Computed longitudinal speed of sound, shear modulus and Poisson's ratio for a set of crystals that contain tin

For each of 11 crystals that contain tin, the table gives the longitudinal speed of sound, shear modulus and Poisson's ratio as calculated with HSE06 in the unnamed code.

\begin{tabular}{lrrrr}
\hline
crystal & structure & longitudinal speed of sound (km/s) & shear modulus (GPa) & Poisson's ratio \\
\hline
InAuSn & half-Heusler & 3.101 & 18 & 0.38 \\
FeSn & CsCl type & 4.626 & 32 & 0.41 \\
Y3Mg2Sn & P-3m1 & 4.605 & 33 & 0.24 \\
InNiSn & half-Heusler & 4.294 & 45 & 0.29 \\
InNiSn & I4/mmm & 4.242 & 46 & 0.28 \\
SiGe4SnN8 & Pm & 7.237 & 79 & 0.30 \\
Co2IrSn3 & Cmmm & 5.056 & 85 & 0.27 \\
Si3Ge2SnN8 & Pm & 8.302 & 85 & 0.32 \\
CoSn & P6/mmm & 5.421 & 87 & 0.25 \\
IrSn & P6/mmm & 4.778 & 90 & 0.29 \\
VSnO4 & Cmmm & 8.251 & 123 & 0.28 \\
\hline
\end{tabular}

A higher shear modulus mostly goes with a higher longitudinal speed of sound in these crystals. The trend does not hold for InNiSn (I4/mmm) relative to FeSn: shear modulus 46 GPa against 32 GPa, longitudinal speed of sound 4.242 km/s against 4.626 km/s. The crystal with the higher shear modulus thus has the lower longitudinal speed of sound. IrSn and SiGe4SnN8 also depart from the tendency. IrSn has the higher shear modulus (90 GPa against 79 GPa), but its longitudinal speed of sound, 4.778 km/s, is lower than that of SiGe4SnN8, 7.237 km/s. The shear modulus is highest for VSnO4 and lowest for InAuSn, at 123 GPa and 18 GPa respectively.